This table covers 15 crystals that contain zirconium. Their elastic constant C11 and Young's modulus were obtained from calculations with CHGNet 0.3.0 in the chgnet package.

<table>
<tr><th>crystal</th><th>structure</th><th>C11 (GPa)</th><th>Young's modulus (GPa)</th></tr>
<tr><td>ZrHfGeO6</td><td>P3m1</td><td>317</td><td>183.3</td></tr>
<tr><td>Sr3Zr2HfO9</td><td>P4/mmm</td><td>304</td><td>179.4</td></tr>
<tr><td>SrZrO3</td><td>cubic perovskite</td><td>285</td><td>164.6</td></tr>
<tr><td>BaZrO3</td><td>cubic perovskite</td><td>282</td><td>179.6</td></tr>
<tr><td>PbZrO3</td><td>cubic perovskite</td><td>268</td><td>114.6</td></tr>
<tr><td>KZr2BiO6</td><td>P4/mmm</td><td>262</td><td>148.1</td></tr>
<tr><td>BaZrFe2O6</td><td>R3</td><td>221</td><td>92.9</td></tr>
<tr><td>ZrTiCoNiO6</td><td>R3</td><td>198</td><td>105.9</td></tr>
<tr><td>Ba2ZrO4</td><td>I4/mmm</td><td>192</td><td>115.6</td></tr>
<tr><td>ZrFe2PbO6</td><td>R3</td><td>185</td><td>91.4</td></tr>
<tr><td>ZrV</td><td>CsCl type</td><td>175</td><td>70.0</td></tr>
<tr><td>ZrSO</td><td>P2_13</td><td>119</td><td>41.5</td></tr>
<tr><td>ZrAu2</td><td>I4/mmm</td><td>112</td><td>28.0</td></tr>
<tr><td>ZrZn</td><td>CsCl type</td><td>89</td><td>26.2</td></tr>
<tr><td>MgZr3</td><td>Cu3Au type</td><td>78</td><td>22.3</td></tr>
</table>

In most pairs of crystals, the one whose elastic constant C11 is higher also has the higher Young's modulus. One departure from the trend concerns BaZrFe2O6 and Ba2ZrO4. The elastic constant C11 is 221 GPa for BaZrFe2O6 and 192 GPa for Ba2ZrO4, while the Young's modulus is 92.9 GPa and 115.6 GPa respectively, so the Young's modulus of BaZrFe2O6 is lower. Among the crystals listed, ZrHfGeO6 has the highest elastic constant C11, at 317 GPa, and MgZr3 the lowest elastic constant C11, at 78 GPa. The mean elastic constant C11 is 239 GPa for the 11 crystals that contain oxygen and 114 GPa for all other crystals in the table.